### Table of formation energy and minimum direct gap for crystals of space group Pmm2

This table gives the formation energy and minimum direct gap of 12 crystals of space group Pmm2, as obtained from LDA calculations carried out in VASP.

```json
[
  {"crystal": "In4AsP3", "formation energy (eV/atom)": -0.2099, "minimum direct gap (eV)": 0.313},
  {"crystal": "Ga4AsP3", "formation energy (eV/atom)": -0.3849, "minimum direct gap (eV)": 1.311},
  {"crystal": "BeCdTeSe", "formation energy (eV/atom)": -0.4332, "minimum direct gap (eV)": 1.006},
  {"crystal": "Al4AsP3", "formation energy (eV/atom)": -0.5674, "minimum direct gap (eV)": 1.305},
  {"crystal": "TiSnPb2O6", "formation energy (eV/atom)": -2.2045, "minimum direct gap (eV)": 2.309},
  {"crystal": "ScNbPb2O6", "formation energy (eV/atom)": -2.6474, "minimum direct gap (eV)": 2.258},
  {"crystal": "SrTiSnPbO6", "formation energy (eV/atom)": -2.6494, "minimum direct gap (eV)": 2.817},
  {"crystal": "HfTi2Pb3O9", "formation energy (eV/atom)": -2.7552, "minimum direct gap (eV)": 2.137},
  {"crystal": "SrCaTiSnO6", "formation energy (eV/atom)": -3.0507, "minimum direct gap (eV)": 3.499},
  {"crystal": "Ba2TiSnO6", "formation energy (eV/atom)": -3.1013, "minimum direct gap (eV)": 2.605},
  {"crystal": "Zr2TiSiO8", "formation energy (eV/atom)": -3.3170, "minimum direct gap (eV)": 2.283},
  {"crystal": "BaCaZr2O6", "formation energy (eV/atom)": -3.6400, "minimum direct gap (eV)": 3.474}
]
```

Of all entries, SrCaTiSnO6 shows the largest minimum direct gap, at 3.499 eV, while In4AsP3 shows the smallest minimum direct gap, at 0.313 eV. Looking down the table, one sees that the minimum direct gap mostly runs opposite to the formation energy: crystals with a higher formation energy usually have a smaller minimum direct gap.

The trend does not hold for TiSnPb2O6 and HfTi2Pb3O9. Although TiSnPb2O6 has the higher formation energy of the two (-2.2045 eV/atom against -2.7552 eV/atom), its minimum direct gap is larger than that of HfTi2Pb3O9 (2.309 eV against 2.137 eV). Averaged over the 8 crystals that contain oxygen, the minimum direct gap is 2.673 eV. For the others, the mean is 0.984 eV.